Crystals of space group R-3m: lattice parameter a, elastic constant C11 and bulk modulus

Let's start with the table. It has 9 crystals of space group R-3m, and the lattice parameter a, elastic constant C11 and bulk modulus for each come from calculations with PBEsol+D3 in SIESTA.

| crystal | a (Å) | C11 (GPa) | bulk modulus (GPa) |
|---|---|---|---|
| Ca2AsBr | 4.24 | 78 | 40.31 |
| AlAgO2 | 2.87 | 314 | 171.87 |
| SrMgSe2 | 4.11 | 96 | 56.19 |
| MgGeN2 | 2.97 | 450 | 191.33 |
| LiInO2 | 3.17 | 244 | 103.01 |
| Ca2AsCl | 4.21 | 80 | 39.31 |
| LiInS2 | 3.72 | 132 | 58.22 |
| As2Te2Se | 3.98 | 114 | 54.34 |
| NaAgBr2 | 4.10 | 52 | 35.34 |

For bulk modulus, the two ends are MgGeN2 at 191.33 GPa and NaAgBr2 at 35.34 GPa. If you sort by elastic constant C11, you'll see that the bulk modulus mostly goes up along with it, so a higher elastic constant C11 tends to come with a higher bulk modulus. Not every crystal fits, though. Ca2AsCl has an elastic constant C11 of 80 GPa against 78 GPa for Ca2AsBr, but its bulk modulus, at 39.31 GPa, is lower than the 40.31 GPa of Ca2AsBr. The 3 crystals that contain arsenic have a mean bulk modulus of 44.65 GPa, and the rest have one of 102.66 GPa.